**Values of substitution energy and change in volume per atom in point defects in crystals that contain indium**

Below you will find 10 point defects in crystals that contain indium, each with its substitution energy and change in volume per atom as calculated in Quantum ESPRESSO with PBEsol.

```
crystal	crystal structure	defect	substitution energy (eV)	change in volume (%)
YScInN3	Cm	S-doped, cell of 24 atoms	1.109	4.14
Li2InPd	F-43m	Pb-doped, cell of 32 atoms	0.161	0.79
Sc3InN4	R-3m	O-doped, cell of 32 atoms	-2.869	-0.14
In5BP2N4	P3m1	Si-doped, cell of 36 atoms	-0.890	-1.98
InAlN2	P3m1	O-doped, cell of 36 atoms	-1.427	0.73
InRu	CsCl type	Sc-doped, cell of 32 atoms	-1.703	-0.05
AlGaIn2O6	R3	Sn-doped, cell of 40 atoms	1.727	2.57
GaIn2N3	P3m1	Sn-doped, cell of 36 atoms	1.148	2.08
InN	rock salt	W-doped, cell of 32 atoms	1.376	1.29
GaInPt	half-Heusler	Pd-doped, cell of 24 atoms	0.246	-0.21
```

As a rough guide, the crystals whose substitution energy is higher are mostly also the ones whose change in volume per atom is larger. An example that does not fit is Pd-doped GaInPt, whose substitution energy of 0.246 eV is higher than the −1.427 eV of O-doped InAlN2, while its change in volume per atom, at −0.21 %, is smaller than the 0.73 % of O-doped InAlN2. The 3 crystals that contain gallium have a mean substitution energy of 1.040 eV, the others one of −0.606 eV. Of the crystals in the table, Sn-doped AlGaIn2O6 has the highest substitution energy (1.727 eV) and O-doped Sc3InN4 the lowest substitution energy (−2.869 eV).